Calculations with CHGNet 0.3.0 in the chgnet package gave the volume per atom and Young's modulus of 16 crystals that contain strontium, which are collected in the table below.

```
crystal            structure  volume per atom (Å³)  Young's modulus (GPa)
Sr3BiP                 Pm-3m                  38.3                  21.98
Sr3FeTeO7               I4mm                  14.6                 108.11
Sr4MnCuO6               C2/m                  15.2                 104.83
Sr3TeO6                  R-3                  15.5                  99.11
SrNbO3      cubic perovskite                  13.7                 146.12
SrCdO2                P4/mmm                  16.2                  75.26
SrMgMoPbO6               I-4                  13.0                  95.71
Sr2VGaO6               Fm-3m                  11.8                 163.44
Sr3BiAs                Pm-3m                  39.6                  26.81
Sr2ScVO6                I4/m                  12.6                 176.62
Sr3BiN                 Pm-3m                  29.0                  20.85
SrRuO3      cubic perovskite                  12.6                 121.48
SrFeCO2               P4/mmm                  12.1                 127.25
BaSrHf2O6             P4/mmm                  14.6                 204.22
Sr3Zr2HfO9            P4/mmm                  14.6                 179.36
Sr2TiMnO6             P4/mmm                  12.0                 185.63
```

The highest Young's modulus in the table was that of BaSrHf2O6 (204.22 GPa), and the lowest was that of Sr3BiN (20.85 GPa). A smaller volume per atom was usually found in the crystals whose Young's modulus was higher. One exception was BaSrHf2O6, whose Young's modulus of 204.22 GPa was higher than the 127.25 GPa of SrFeCO2, while its volume per atom, 14.6 Å³, was larger than that of SrFeCO2, 12.1 Å³.